Net spin moments per atom across crystals of two elements

This table covers 10 crystals of two elements. It shows net spin moments per atom. These were computed with PW91, using FLEUR. Geometry: relaxed with PBEsol before the calculations shown here. The mean atomic mass is not a calculated result. It follows from the formula.

| crystal | structure | mean atomic mass (u) | net moment per atom (μB) |
|---|---|---|---|
| FePt3 | P4/mmm | 160.27 | 0.000 |
| MnPt3 | Cu3Au type | 160.04 | 1.062 |
| V3Te4 | C2/m | 94.75 | 0.302 |
| FeAg | P4/mmm | 81.86 | 1.407 |
| VGe3 | Pm-3n | 67.21 | 0.393 |
| FeGe2 | I4/mcm | 67.03 | 0.000 |
| Co2Cu | I4/mcm | 60.47 | 1.113 |
| FeP | Pnma | 43.41 | 0.000 |
| MoO2 | fluorite | 42.65 | 0.667 |
| VSi3 | Pm-3n | 33.80 | 0.313 |

There is no clear link between net spin moment per atom and mean atomic mass in these data.